Calculated density of states near the Fermi level, maximum shift of a host atom, defect formation energy and outward shift of the neighbours of point defects in crystals that contain ruthenium

The density of states near the Fermi level, maximum shift of a host atom, defect formation energy and outward shift of the neighbours of 8 point defects in crystals that contain ruthenium were calculated with r2SCAN+SOC. The program was the unnamed code. The results are in the table.

```
crystal     crystal structure                                              defect  DOS within 0.4 eV of the Fermi level (states/eV per atom)  max. shift of a host atom (Å)  defect formation energy (eV)  mean outward shift of neighbours (Å)
Al3Ru4Mo               I4/mmm                 Ru-on-Mo antisite, cell of 32 atoms                                                      0.537                           0.01                         1.638                                 0.003
Al4Co2CuRu             I4/mmm                 Cu-on-Ru antisite, cell of 32 atoms                                                      0.365                           0.02                         1.132                                 0.006
Al3Rh2Ru               P4/mmm  Ru-on-Al antisite (14-fold site), cell of 24 atoms                                                      0.405                           0.08                         3.240                                 0.011
Sc3AuRu2               P4/mmm                 Au-on-Ru antisite, cell of 24 atoms                                                      0.416                           0.06                        −0.329                                 0.057
Nb3Ru                  P4/mmm                        Ru vacancy, cell of 31 atoms                                                      0.674                           0.05                         3.606                                −0.048
AlRu                CsCl type                        Al vacancy, cell of 31 atoms                                                      0.805                           0.08                         4.665                                −0.076
V15Ru                   Pm-3m           V vacancy (site 4 of 4), cell of 31 atoms                                                      1.332                           0.17                         2.727                                −0.128
LiZn2Ru               Heusler                        Zn vacancy, cell of 31 atoms                                                      0.525                           0.15                         2.172                                −0.086
```

Of all the crystals, the Au-on-Ru antisite in Sc3AuRu2 has the largest outward shift of the neighbours. It is 0.057 Å. At the other end stands the V vacancy in V15Ru, with −0.128 Å. Sort the crystals by density of states near the Fermi level. The outward shift of the neighbours then mostly falls. So a higher density of states near the Fermi level tends to mean a smaller outward shift of the neighbours. Compare the Au-on-Ru antisite in Sc3AuRu2 and the Cu-on-Ru antisite in Al4Co2CuRu. The density of states near the Fermi level is higher for the Au-on-Ru antisite in Sc3AuRu2, 0.416 states/eV per atom against 0.365 states/eV per atom. Still, the outward shift of the neighbours of the Au-on-Ru antisite in Sc3AuRu2 is larger, 0.057 Å against 0.006 Å.